The unnamed code was used with PBEsol to calculate the distance to the site's neighbours and maximum gap near the Fermi level of 10 point defects in crystals that contain barium. The table gives the results.

| crystal | crystal structure | defect | mean distance to neighbours (Å) | max. gap near the Fermi level (eV) |
|---|---|---|---|---|
| BaMg2P2O8 | R-3 | 12.5% As | 1.7004 | 4.824 |
| BaSrHf2O6 | Imm2 | 16.7% F | 2.2262 | 3.918 |
| BaO | NiAs type | 6.25% Br | 3.0374 | 2.404 |
| BaSr2Ti3O9 | P-3m1 | Sc-doped, cell of 30 atoms | 2.0546 | 2.184 |
| BaSrTi2O6 | Cm | La-doped, cell of 40 atoms | 2.7066 | 2.037 |
| BaCaW2O8 | I-4 | In-doped, cell of 48 atoms | 2.5539 | 1.875 |
| Ba2TiSnO6 | Amm2 | N-doped, cell of 30 atoms | 1.9698 | 1.075 |
| BaSrCd4P4 | C2/m | Ge-doped, cell of 30 atoms | 2.6851 | 0.536 |
| BaSrCa2Sb2O | I4mm | N-doped, cell of 35 atoms | 2.4182 | 0.527 |
| BaCuSi2P3 | P2_1/m | Ag-doped, cell of 42 atoms | 2.4904 | 0.338 |

The maximum gap near the Fermi level is largest for BaMg2P2O8 with 12.5% As and smallest for Ag-doped BaCuSi2P3. The values are 4.824 eV and 0.338 eV. The table shows no clear relation between the distance to the site's neighbours and the maximum gap near the Fermi level.